## Computed mean nearest-neighbour distance, elastic constant C12 and minimum optical phonon frequency for crystals that contain selenium

We ran MACE-MPA-0 in MACE 0.3.16 on 14 crystals that contain selenium. What came out is the mean nearest-neighbour distance, elastic constant C12 and minimum optical phonon frequency you see in the table. The mean atomic mass is just the formula, worked out. No calculation needed.

```
crystal,mean nearest-neighbour distance (Å),C12 (GPa),mean atomic mass (u),min. optical phonon at Γ (cm⁻¹)
CuGe3TeSe3 (P4/mmm),2.775,18.42,80.7,-79.3
CoPb2TeSe2 (P3m1),2.782,26.72,126.5,30.0
KLaHf2Se6 (P4/mmm),2.794,31.35,100.9,-62.1
Sn2Pb2Te3Se (P4/mmm),3.155,38.91,139.2,-87.2
NaBiSe2 (R3m),2.758,41.56,97.5,42.2
Zn3SiSe (P3m1),2.467,43.99,60.6,19.2
AlBiSe3 (R3c),2.646,48.31,94.6,39.6
ScAl2GaSe6 (R3),2.561,51.42,64.2,67.9
Ta4FeTe4Se4 (F-43m),2.566,51.92,123.5,56.1
ZnAlPSe (R3m),2.390,55.46,50.6,77.0
AlInSe3 (R3c),2.600,55.87,75.7,54.2
Pd3Se2 (R32),2.554,56.24,95.4,83.6
Ni5CuSe6 (R-3),2.505,99.16,69.2,59.1
Al2SeO2 (I4/mmm),2.132,105.99,33.0,-136.7
```

Now compare the mean nearest-neighbour distance with the elastic constant C12. A larger mean nearest-neighbour distance mostly comes with a lower elastic constant C12. The trend isn't perfect. Compare AlInSe3 with Zn3SiSe. Mean nearest-neighbour distance: 2.600 Å and 2.467 Å. Elastic constant C12: 55.87 GPa and 43.99 GPa. So AlInSe3 has the larger mean nearest-neighbour distance, but its elastic constant C12 is higher. Which crystal has the highest elastic constant C12? That's Al2SeO2, at 105.99 GPa. The lowest belongs to CuGe3TeSe3, at 18.42 GPa. Here are the phonon frequencies. Watch for negative values. Each one marks an imaginary frequency. That tells us this form of the structure is not stable.